The table below lists the density and Young's modulus of 8 crystals that contain bromine, calculated with PBE+D3(BJ) in GPAW 26.7.0.

```
crystal           density (g/cm³)  Young's modulus (GPa)
BiBr3 (C2/m)                5.229                     14
LiBr (rock salt)            3.693                     52
HgIBr (P-4m2)               6.125                     13
VBr2 (CdI2 type)            4.684                     35
ZrBrN (Pmmn)                4.824                     70
ZnGeBr6 (R3)                4.638                     23
NbBr2Cl2 (Cm)               4.042                     23
CdIBr (P-4m2)               4.848                     15
```

At the two ends of the range in Young's modulus are HgIBr, with 13 GPa, and ZrBrN, with 70 GPa. There is a general tendency for the Young's modulus to be lower in crystals with a higher density. The tendency does not hold for ZrBrN and NbBr2Cl2: with 4.824 g/cm³ the density of ZrBrN is higher than the 4.042 g/cm³ of NbBr2Cl2, while the Young's modulus of ZrBrN, 70 GPa, is higher than that of NbBr2Cl2, 23 GPa. For ZrBrN and CdIBr, the density values of 4.824 g/cm³ and 4.848 g/cm³ are nearly equal, whereas the Young's modulus values of 70 GPa and 15 GPa are not.